Density and volume per atom of crystals of three elements

Below are the calculated density and volume per atom of 14 crystals of three elements. The calculations used LDA as implemented in VASP.

```
crystal            density (g/cm³)  volume per atom (Å³)
Al2GaN3 (I4/mmm)             5.401                   8.5
Co3Ni3Pt2 (P-4m2)           13.589                  11.3
HfCo3Si4 (Pm)                8.111                  12.0
KHF2 (I4/mcm)                2.672                  12.1
Co3NiSi8 (Cmmm)              5.146                  12.4
Co2PdSi6 (P-3m1)             5.447                  13.3
SiSnC2 (Pmm2)                4.940                  14.4
PdPtSi2 (P2_1/m)            10.202                  14.6
HfV2W3 (Cmmm)               15.224                  15.1
Sc3CuO (Pm-3m)               4.673                  15.2
Y3CuN (Pm-3m)                5.717                  20.0
GaCuSe2 (Pmn2_1)             5.729                  21.1
Zr2SeS3 (P3m1)               4.550                  21.8
BeHg4Te5 (Imm2)              7.808                  30.8
```

Knowing the density of a crystal in this set says little about its volume per atom. The relation used throughout is simple: density equals mean atomic mass over volume per atom. Taking the mass in u and the volume in Å³, the ratio times 1.6605 is the density in g/cm³. The volume per atom ranges from 8.5 Å³ for Al2GaN3 to 30.8 Å³ for BeHg4Te5. With LDA, calculated volumes tend to be slightly smaller than measured, which makes the densities slightly too high.